The table below holds 9 crystals of space group I2_12_12_1. Its columns give the volume per atom and band gap. The values come from calculations with PBEsol in VASP 6.6.1. The mean atomic mass is not a calculated result. It follows directly from the formula.

| crystal | mean atomic mass (u) | volume per atom (Å³) | band gap (eV) |
|---|---|---|---|
| GaAgTeSe | 96.04 | 26.97 | 0.23 |
| MgCdSeS | 61.94 | 25.31 | 1.71 |
| AlIn3P4 | 61.92 | 24.02 | 1.13 |
| Ga3CuAsPTe2 | 79.23 | 23.96 | 0.18 |
| SiSeS | 46.37 | 23.56 | 2.37 |
| Al3InAs2P2 | 50.94 | 22.79 | 1.22 |
| MgSnSeC | 58.50 | 20.69 | 0.32 |
| AlBSbP | 47.63 | 18.99 | 0.17 |
| ZnCdSiO4 | 38.55 | 12.53 | 2.07 |

The mean atomic mass and the volume per atom tend to go together. A higher mean atomic mass mostly comes with a larger volume per atom. Compare MgSnSeC with SiSeS. The mean atomic mass of MgSnSeC is higher, 58.50 u against 46.37 u. But the volume per atom of MgSnSeC is smaller, 20.69 Å³ against 23.56 Å³. Among the crystals that contain selenium, 4 in all, the mean volume per atom is 24.13 Å³. Among the remaining ones it is 20.46 Å³. The range of the volume per atom runs from 12.53 Å³ for ZnCdSiO4 to 26.97 Å³ for GaAgTeSe.